Computed distance to the site's neighbours and change in volume per atom for point defects in crystals that contain carbon

This table covers 10 point defects in crystals that contain carbon. For each it gives distance to the site's neighbours and change in volume per atom, as calculated with r2SCAN+rVV10 using VASP 6.6.1.

```
crystal      crystal structure                                                               defect  mean distance to neighbours (Å)  change in volume (%)
C                         R-3m                                                              6.25% S                            1.704                 7.923
TaWCN                     Pmm2                                                               25% Si                            2.347                 6.137
Si2GeC                    P3m1                                           As-doped, cell of 32 atoms                            2.428                 4.579
Zr2HfCN2                 P-3m1                                            P-doped, cell of 24 atoms                            2.448                 3.454
Hf2Ti2WC5                  R3m                                                                20% B                            2.308                 2.123
Sr2Sc2As2C               P-6m2                                           Ba-doped, cell of 28 atoms                            3.057                 0.817
Si4SnC                    P3m1  B-doped, −1.6% biaxial strain in the (0001) plane, cell of 24 atoms                            2.143                 0.710
Nb2W3C2N3                P-6m2                                            O-doped, cell of 40 atoms                            2.256                -0.003
Hf2Nb2Mo2C5                 Cm                                                                25% W                            2.170                -0.158
Si3C                     P-4m2  As-doped, +1.2% biaxial strain in the (001) plane, cell of 32 atoms                            2.330                -0.216
```

The distance to the site's neighbours is largest for Ba-doped Sr2Sc2As2C (3.057 Å) and smallest for C with 6.25% S (1.704 Å). The change in volume per atom does not follow the distance to the site's neighbours in any clear way.